This entry holds the band gaps of 7 crystals that contain selenium, as calculated with GLLB-SC in GPAW. Structural relaxation was done beforehand with r2SCAN. The mean atomic masses were worked out from the formulas alone.

| crystal | structure | band gap (eV) | mean atomic mass (u) |
|---|---|---|---|
| GaTlSe2 | I4/mcm | 1.423 | 108 |
| MgHgSe2 | R3m | 0.990 | 96 |
| ZrSe2 | Pca2_1 | 1.429 | 83 |
| Sr2SeS | R-3m | 4.606 | 72 |
| MgScSe2I | I-4m2 | 3.682 | 71 |
| MgZn2Se3 | P3m1 | 2.724 | 65 |
| Mg2TeSe | I-42d | 4.468 | 64 |

On the whole, the mean atomic mass falls as the band gap rises: where the band gap is larger, the mean atomic mass is mostly lower. Sr2SeS and MgZn2Se3 go against this tendency. Sr2SeS has the larger band gap (4.606 eV against 2.724 eV), yet its mean atomic mass is higher (72 u against 65 u). The largest band gap in the table belongs to Sr2SeS (4.606 eV), the smallest to MgHgSe2 (0.990 eV).